We calculated the volume per atom, effective electron mass and density for 12 crystals that contain potassium with PBE in GPAW. The results are given in the table. We obtained the mean atomic mass from the formula of each crystal, not from the calculations. Calculations of this kind did not show whether all of these crystals can be made, and some of them exist only on paper.

| crystal | volume per atom (Å³) | electron mass (mₑ) | density (g/cm³) | mean atomic mass (u) |
|---|---|---|---|---|
| KAu3S2 (C2/m) | 28.3 | 0.37 | 6.8 | 116 |
| CsRbK2I2Br2 (I-4m2) | 47.7 | 0.38 | 3.1 | 89 |
| K3I2Br (P-3m1) | 43.0 | 0.36 | 2.9 | 75 |
| KInS2 (R-3m) | 24.5 | 0.21 | 3.7 | 55 |
| KTlF4 (I4/mcm) | 16.6 | 0.72 | 5.3 | 53 |
| CsKF2 (R-3m) | 24.0 | 0.47 | 3.6 | 53 |
| K2Ca2AsP (P4mm) | 32.9 | 0.26 | 2.2 | 44 |
| K3PS4 (I-42m) | 34.4 | 0.51 | 1.7 | 35 |
| K3S2O (P3) | 27.2 | 0.48 | 2.0 | 33 |
| KNaBr2F8 (I422) | 17.2 | 1.23 | 3.0 | 31 |
| KNa2S3 (Amm2) | 25.8 | 0.50 | 1.9 | 30 |
| K6SO5 (P31m) | 20.8 | 0.74 | 2.3 | 29 |

In this set, the effective electron mass ranged from 0.21 mₑ for KInS2 to 1.23 mₑ for KNaBr2F8. As a rule, though not without exceptions, the crystals with the larger effective electron mass were those with the lower mean atomic mass. Comparing KAu3S2 with KInS2 gave a counterexample. The effective electron mass of KAu3S2, 0.37 mₑ, was larger than that of KInS2, 0.21 mₑ, whereas its mean atomic mass, 116 u, was higher than the 55 u found for KInS2. Averaged over the 3 crystals that contain fluorine, the effective electron mass was 0.81 mₑ. The remaining crystals averaged 0.42 mₑ.